### Computed degree of spin polarisation near the Fermi level and maximum atomic spin moment for a set of crystals that contain platinum

Below we give the degree of spin polarisation near the Fermi level and maximum atomic spin moment for 13 crystals that contain platinum, as calculated with LDA in FLEUR. The geometries stem from an earlier relaxation at the PBEsol level.

| crystal | degree of spin polarisation (%) | max. spin moment of an atom (μB) |
|---|---|---|
| MnNiPdPt (Pmmm) | 18.8 | 3.295 |
| Mn2Ni5Pt (P4/mmm) | 23.2 | 3.005 |
| FeCoPdPt (Pmmm) | 48.4 | 2.925 |
| Fe2CoNi3Pt2 (Pmmm) | 41.5 | 2.840 |
| MnFeCo3Pt3 (P4mm) | 13.7 | 2.792 |
| FeNiPt (P3m1) | 51.8 | 2.677 |
| Fe2NiPt2 (I4mm) | 20.7 | 2.648 |
| Fe6AgPt (P4/mmm) | 26.3 | 2.519 |
| Fe2Co5Pt3 (P3m1) | 38.8 | 2.366 |
| Co4PdPt3 (Pmmm) | 59.2 | 1.768 |
| CoCuPt (P3m1) | 61.7 | 1.679 |
| VPtSi (half-Heusler) | 79.5 | 0.822 |
| Ni6PdPt (P4/mmm) | 62.0 | 0.731 |

The degree of spin polarisation near the Fermi level and the maximum atomic spin moment run in opposite directions: where the degree of spin polarisation near the Fermi level is higher, the maximum atomic spin moment is usually smaller. The trend does not hold for FeCoPdPt and Fe2NiPt2. Although the degree of spin polarisation near the Fermi level of FeCoPdPt is higher (48.4 % against 20.7 %), its maximum atomic spin moment is larger (2.925 μB against 2.648 μB). The trend also fails for Mn2Ni5Pt relative to MnFeCo3Pt3. For Mn2Ni5Pt we obtain a degree of spin polarisation near the Fermi level of 23.2 % and a maximum atomic spin moment of 3.005 μB, and for MnFeCo3Pt3 the values are 13.7 % and 2.792 μB. Thus Mn2Ni5Pt has the higher degree of spin polarisation near the Fermi level but the larger maximum atomic spin moment.